# Ionisation energy, electron affinity and minimum direct gap for a set of films that contain potassium

We consider 9 films that contain potassium. Their ionisation energy, electron affinity and minimum direct gap, given in the table, are results of PBE+D3(BJ) calculations carried out in VASP 6.6.1. The crystal structures used here had previously been relaxed with PBEsol.

```json
[
  {"crystal": "KClO4(001)", "crystal structure": "Pnma", "film": "3.6 Å", "ionisation energy (eV)": 7.320, "electron affinity (eV)": 1.79, "minimum direct gap (eV)": 5.5},
  {"crystal": "KCl(001)", "crystal structure": "rock salt", "film": "18.7 Å", "ionisation energy (eV)": 6.226, "electron affinity (eV)": 1.14, "minimum direct gap (eV)": 5.1},
  {"crystal": "CsKBr2(11-20)", "crystal structure": "P-3m1", "film": "9.4 Å", "ionisation energy (eV)": 5.728, "electron affinity (eV)": 1.67, "minimum direct gap (eV)": 4.1},
  {"crystal": "KF(110)", "crystal structure": "rock salt", "film": "9.4 Å", "ionisation energy (eV)": 5.593, "electron affinity (eV)": 0.94, "minimum direct gap (eV)": 4.7},
  {"crystal": "KHS(110)", "crystal structure": "P2_1/m", "film": "9.5 Å", "ionisation energy (eV)": 4.601, "electron affinity (eV)": 1.36, "minimum direct gap (eV)": 3.2},
  {"crystal": "KNaLi2Te2(110)", "crystal structure": "Pmma", "film": "4.6 Å", "ionisation energy (eV)": 3.931, "electron affinity (eV)": 1.84, "minimum direct gap (eV)": 2.1},
  {"crystal": "KAgSiO3(001)", "crystal structure": "C2/c", "film": "10.0 Å", "ionisation energy (eV)": 3.902, "electron affinity (eV)": 1.73, "minimum direct gap (eV)": 2.4},
  {"crystal": "KC(100)", "crystal structure": "Immm", "film": "11.7 Å", "ionisation energy (eV)": 3.817, "electron affinity (eV)": 0.98, "minimum direct gap (eV)": 3.0},
  {"crystal": "K2Be2AsP(11-20)", "crystal structure": "P-6m2", "film": "7.6 Å", "ionisation energy (eV)": 3.718, "electron affinity (eV)": 2.15, "minimum direct gap (eV)": 1.6}
]
```

The minimum direct gap ranges from 1.6 eV for K2Be2AsP(11-20) to 5.5 eV for KClO4(001). On the whole, crystals with a higher ionisation energy also have a larger minimum direct gap. One exception is KNaLi2Te2(110). Its ionisation energy of 3.931 eV exceeds the 3.817 eV of KC(100), while its minimum direct gap, at 2.1 eV, is smaller than that of KC(100), at 3.0 eV.